Crystals of space group Imm2: Poisson's ratio and shear modulus

This memo covers 13 crystals of space group Imm2. For each, Poisson's ratio and shear modulus were calculated with PET-OMAD-S+D3(BJ), using UPET.

\begin{tabular}{lrr}
\hline
crystal & Poisson's ratio & shear modulus (GPa) \\
\hline
GaIn2Sb3 & 0.301 & 21.5 \\
YScInN3 & 0.254 & 108.6 \\
ZnCd2Te3 & 0.347 & 16.3 \\
Zn2CdHg2Te5 & 0.360 & 15.1 \\
GaIn2AsN2 & 0.328 & 43.0 \\
Al3AsP2 & 0.292 & 39.5 \\
Ga2In3AsP4 & 0.302 & 32.8 \\
AlGaInP3 & 0.303 & 36.4 \\
Ga5As2P3 & 0.269 & 42.6 \\
Al4B4SbAsP6 & 0.285 & 53.2 \\
ZnCd2S3 & 0.365 & 20.7 \\
Zn3Te2Se & 0.316 & 24.4 \\
Al2In5SbAs6 & 0.315 & 25.3 \\
\hline
\end{tabular}

YScInN3 has the highest shear modulus in the table, at 108.6 GPa. Zn2CdHg2Te5 has the lowest, at 15.1 GPa. Crystals with a higher Poisson's ratio mostly have a lower shear modulus. GaIn2AsN2 and GaIn2Sb3 go against this. GaIn2AsN2 has the higher Poisson's ratio (0.328 against 0.301), yet its shear modulus is higher: 43.0 GPa against 21.5 GPa. Grouped by whether they contain zinc: mean shear modulus is 19.1 GPa for the 4 that do and 44.8 GPa for those that do not.